# Point defects in crystals that contain arsenic: change in volume per atom and distance to the site's neighbours

The change in volume per atom and distance to the site's neighbours given here for 14 point defects in crystals that contain arsenic are calculated values (PBE, VASP).

```
crystal      crystal structure                                                               defect  change in volume (%)  mean distance to neighbours (Å)
GaIn2As2P                 P3m1                                           Mg-doped, cell of 24 atoms                  −1.3                           2.5661
K2AgAs                    Cmcm                                           Cs-doped, cell of 32 atoms                   1.7                           3.8332
GaIn4AsP4                  R3m                                           Ge-doped, cell of 30 atoms                   0.7                           2.6079
Al6SbAs2P3                P3m1                                                               25% Si                  −0.2                           2.4837
In4AsP3                   Amm2                                           Sn-doped, cell of 32 atoms                   1.6                           2.7721
Tl3AsSe3                   R3m                                            P-doped, cell of 28 atoms                  −2.1                           2.3053
Al3SbAs2                  Imm2                                           Be-doped, cell of 30 atoms                  −2.0                           2.3574
AlGaSbAs                  Pmm2    Sn-doped, −3% biaxial strain in the (001) plane, cell of 32 atoms                   0.5                           2.6178
AlAs                     I-4m2  Sn-doped, +1.5% biaxial strain in the (001) plane, cell of 54 atoms                   0.5                           2.6292
Al3Ga2Sb4As                R3m                                                             16.7% Hg                   0.8                           2.7812
ZrAs                  P6_3/mmc                                           Si-doped, cell of 32 atoms                  −0.1                           2.7787
In2SbAs                  P-4m2                                           Hg-doped, cell of 32 atoms                  −0.3                           2.7586
Al4SbAs3                   R3m                                            P-doped, cell of 32 atoms                  −0.8                           2.4415
GaInAsN                   P3m1                                           Si-doped, cell of 36 atoms                  −0.8                           1.7776
```

For most pairs of crystals in the table, the one with the larger distance to the site's neighbours also has the larger change in volume per atom. An exception is Si-doped ZrAs: its distance to the site's neighbours is larger than that of Ge-doped GaIn4AsP4 (2.7787 Å against 2.6079 Å), yet its change in volume per atom is smaller (−0.1 % against 0.7 %).